Calculated values (PBE, ABINIT) of the minimum direct gaps are tabulated for 7 crystals that contain oxygen. Values of mean atomic mass follow directly from the chemical formula.

```
crystal     structure  mean atomic mass (u)  minimum direct gap (eV)
YScO3        P6_3/mmc                  36.4                    3.225
Ti2SnPb3O9       Pmm2                  65.3                    1.886
HfTiO4           Pmma                  48.4                    3.803
Ga3InO6            Cm                  42.0                    1.674
TiO2             Pbca                  26.6                    2.354
TaAlO4         I4_1/a                  45.3                    3.656
WO3            P6/mmm                  58.0                    1.414
```

HfTiO4 has the largest minimum direct gap (3.803 eV) and WO3 the smallest minimum direct gap (1.414 eV). In this set, the minimum direct gap and the mean atomic mass appear unrelated.